These 7 sheets that contain sulfur are listed with their electron affinity and band gap, which we calculated with LDA in SIESTA.

```
crystal	form	electron affinity (eV)	band gap (eV)
Cu2WS4	2 layers	4.37	1.503
MoS2	parallel, S over S	4.39	1.586
PtS2	2 layers	5.07	0.613
HfS2	2 layers	5.50	0.874
Hf2TiS6	single layer	5.80	0.411
TaWS4	single layer	5.87	0.000
Ga2S3	single layer	6.15	0.359
```

Looking at band gap, the range runs from 0.000 eV for TaWS4 up to 1.586 eV for MoS2. As the band gap goes up, the electron affinity mostly goes down. Compare MoS2 and Cu2WS4. The band gap of MoS2 is larger (1.586 eV against 1.503 eV), but its electron affinity is larger (4.39 eV against 4.37 eV).